This table collects calculated longitudinal speed of sound and formation energy for 8 crystals that contain arsenic. All values come from PBEsol calculations carried out in the unnamed code.

| crystal | structure | longitudinal speed of sound (km/s) | formation energy (eV/atom) |
|---|---|---|---|
| GaIn3SbAs3 | Amm2 | 3.948 | −0.13 |
| In2AsP | R-3m | 4.309 | −0.04 |
| Zn2AsH | P4/mmm | 4.421 | 0.15 |
| Th3ScAs4 | Pm-3m | 4.454 | −1.32 |
| Ga6Sb3As2P | P3m1 | 4.518 | −0.18 |
| Mg2Ge2As3P | C2 | 4.909 | −0.25 |
| Ga6SbAs2P3 | Pm | 5.199 | −0.30 |
| Al5AsP3N | R3m | 7.076 | −0.51 |

The formation energy ranges from −1.32 eV/atom for Th3ScAs4 to 0.15 eV/atom for Zn2AsH. The formation energy and the longitudinal speed of sound broadly move in opposite directions: where the former is higher, the latter is usually lower. The tendency does not hold for Zn2AsH and GaIn3SbAs3. With a formation energy of 0.15 eV/atom, Zn2AsH exceeds GaIn3SbAs3 (−0.13 eV/atom), while its longitudinal speed of sound of 4.421 km/s is higher than the 3.948 km/s of GaIn3SbAs3.

It should be borne in mind that calculations of this sort cannot establish whether all of these crystals can be made. Some exist only on paper.